Point defects in crystals that contain cadmium: maximum gap near the Fermi level, maximum shift of a host atom and outward shift of the neighbours

Calculations with PBEsol in SIESTA 5.4.2 provided the maximum gap near the Fermi level, maximum shift of a host atom and outward shift of the neighbours of 8 point defects in crystals that contain cadmium, which are summarized in the table below.

```
crystal      crystal structure                                                                       defect  max. gap near the Fermi level (eV)  max. shift of a host atom (Å)  mean outward shift of neighbours (Å)
GaCd2AgSe4              Pmn2_1                                   Se vacancy (site 2 of 3), cell of 31 atoms                                 0.8                           1.17                                −0.633
Cd5HgS6                   P3m1                            Hg-on-Cd antisite (site 4 of 5), cell of 36 atoms                                 0.8                           0.02                                 0.014
Ca2MgCdI2N2               Cmm2                                          Mg-on-Ca antisite, cell of 32 atoms                                 0.6                           0.14                                −0.127
Zn2Cd2SeS3                P3m1                          Cd vacancy (next to 1 S and 3 Se), cell of 31 atoms                                 1.2                           0.36                                −0.317
CdSe               zinc blende                                                 Se vacancy, cell of 31 atoms                                 1.5                           0.75                                −0.449
ZnCdO2                     R3m                          O vacancy (next to 1 Cd and 3 Zn), cell of 27 atoms                                 1.0                           0.46                                −0.016
ZnCdHgS3                  P3m1  Hg-on-Zn antisite, +2% biaxial strain in the (0001) plane, cell of 24 atoms                                 0.5                           0.15                                 0.134
Zn3CdO4                   P3m1                                    O vacancy (site 4 of 4), cell of 31 atoms                                 0.3                           0.32                                −0.150
```

When the crystals are compared pairwise, the one with the larger outward shift of the neighbours mostly has the smaller maximum shift of a host atom. Not every pair follows the rule. For the O vacancy in ZnCdO2 the outward shift of the neighbours is −0.016 Å and for the O vacancy in Zn3CdO4 it is −0.150 Å, yet the maximum shift of a host atom of the O vacancy in ZnCdO2 (0.46 Å) is larger than that of the O vacancy in Zn3CdO4 (0.32 Å).